**Computed values of mean nearest-neighbour distance and formation energy for crystals of space group R32**

For 20 crystals of space group R32, the mean nearest-neighbour distance and formation energy were calculated with SevenNet-0 using SevenNet 0.13.0. The results are collected in the following table. The column for mean atomic mass requires no calculation of the kind described above. It is determined by the formula.

```
crystal      mean nearest-neighbour distance (Å)  formation energy (eV/atom)  mean atomic mass (u)
SrTi2B2O7                                 1.5911                      -2.693                 26.41
NaLiNb2Se6                                2.6243                      -0.710                 68.96
ScGaO3                                    2.0166                      -2.678                 32.54
Ba3Al3SiGe2                               2.8758                      -0.493                 74.03
SnSiO3                                    1.9113                      -1.709                 38.96
LaYAl2O6                                  2.0042                      -3.320                 37.78
ScInO3                                    2.1212                      -2.561                 41.55
Sc3GaO6                                   2.0452                      -3.120                 30.06
LaDyAl2O6                                 2.0023                      -3.332                 45.14
ScIn3O6                                   2.1307                      -2.076                 48.54
LaYGa2O6                                  2.0599                      -2.685                 46.33
MgSiO3                                    1.8514                      -2.624                 20.08
AlIn3O6                                   2.0335                      -1.909                 46.74
YAl2GaO6                                  1.9582                      -2.724                 30.86
BaHfTi2O6                                 2.0476                      -2.923                 50.75
GaAg3O3                                   1.9740                      -0.497                 63.05
ScAlO3                                    1.9721                      -3.253                 23.99
InBiO3                                    2.2504                      -1.379                 74.36
Ru5Mo3                                    2.5187                      -0.040                 99.15
Ag3BO3                                    1.7417                      -0.908                 54.63
```

Ba3Al3SiGe2 shows the largest mean nearest-neighbour distance, 2.8758 Å, whereas SrTi2B2O7 shows the smallest, 1.5911 Å. In most cases, a crystal with a higher mean atomic mass also has a larger mean nearest-neighbour distance. The tendency does not hold for Ag3BO3 and Sc3GaO6. Although the mean atomic mass of Ag3BO3 is higher (54.63 u, compared with 30.06 u), its mean nearest-neighbour distance of 1.7417 Å is smaller than the 2.0452 Å of Sc3GaO6. The mean nearest-neighbour distance increases monotonically in the series ScAlO3 1.9721 Å, ScGaO3 2.0166 Å, ScInO3 2.1212 Å, in which one element descends through its group. A similar mean atomic mass does not imply a similar mean nearest-neighbour distance: Ba3Al3SiGe2 (74.03 u) and InBiO3 (74.36 u) have values of the mean nearest-neighbour distance of 2.8758 Å and 2.2504 Å.